**Calculated elastic constant C13, minimum optical phonon frequency and elastic constant C44 of crystals that contain molybdenum**

Here we collect calculated elastic constant C13, minimum optical phonon frequency and elastic constant C44 for 8 crystals that contain molybdenum. The calculations used PET-OMat-S and were run in UPET.

| crystal | C13 (GPa) | min. optical phonon at Γ (cm⁻¹) | C44 (GPa) |
|---|---|---|---|
| RbYMo2O6 (P4/mmm) | 82.19 | -119 | 52 |
| BaMoS3 (P6_3/mmc) | 26.34 | -57 | 9 |
| Ga5Mo2 (P4/mbm) | 75.71 | 25 | 45 |
| Ta3Mo3Si2C4 (P3m1) | 192.26 | 58 | 174 |
| NiMoGe4 (R-3m) | 88.76 | 85 | 56 |
| CrMoB4 (P-6m2) | 148.13 | 135 | 217 |
| WMoB (P3m1) | 183.36 | 157 | 123 |
| MoSi2 (P6_222) | 126.08 | 180 | 133 |

The minimum optical phonon frequency ranges from -119 cm⁻¹ for RbYMo2O6 to 180 cm⁻¹ for MoSi2. Crystals with a higher elastic constant C44 mostly have a higher minimum optical phonon frequency as well, though this is a tendency and not a strict rule. The trend does not hold for Ta3Mo3Si2C4 and WMoB. The elastic constant C44 is 174 GPa for Ta3Mo3Si2C4 and 123 GPa for WMoB, while the minimum optical phonon frequency is 58 cm⁻¹ and 157 cm⁻¹ respectively, so the minimum optical phonon frequency of Ta3Mo3Si2C4 is lower. CrMoB4 is a further exception. Its elastic constant C44 is higher than that of MoSi2 (217 GPa against 133 GPa), yet its minimum optical phonon frequency is lower than that of MoSi2 (135 cm⁻¹ against 180 cm⁻¹).

Some entries in the phonon table are negative. Read these as imaginary frequencies, which tell us that the structure in its present form is not stable.